**The surface energy and mean nearest-neighbour distance of films with (111) faces**

Below are 9 films with (111) faces with their surface energy and mean nearest-neighbour distance, each calculated with PBE using the unnamed code.

```
crystal	crystal structure	film	surface energy (J/m²)	mean nearest-neighbour distance (Å)
TaIr3(111)	Cu3Au type	9.1 Å	2.7	2.666
Ta(111)	bcc	16.3 Å	2.7	2.782
Ag(111)	fcc	12.0 Å	0.7	2.916
LiAl3(111)	Cu3Au type	20.9 Å	0.8	2.826
W(111)	bcc	13.8 Å	3.5	2.653
Pd(111)	fcc	6.8 Å	1.3	2.788
YPb3(111)	Cu3Au type	17.0 Å	0.4	3.324
In(111)	bcc	8.8 Å	0.3	3.237
Cu3Pt(111)	Cu3Au type	10.8 Å	1.4	2.611
```

On the whole, a larger mean nearest-neighbour distance goes with a lower surface energy, but not in every case. The trend does not hold for TaIr3(111) and Cu3Pt(111). With 2.666 Å against 2.611 Å, TaIr3(111) has the larger mean nearest-neighbour distance, and still its surface energy, at 2.7 J/m², is higher than that of Cu3Pt(111), at 1.4 J/m². For Ta(111) and Pd(111), the mean nearest-neighbour distance hardly differs (2.782 Å against 2.788 Å), whereas the surface energy does (2.7 J/m² against 1.3 J/m²). The surface energy spans from 0.3 J/m² for In(111) to 3.5 J/m² for W(111).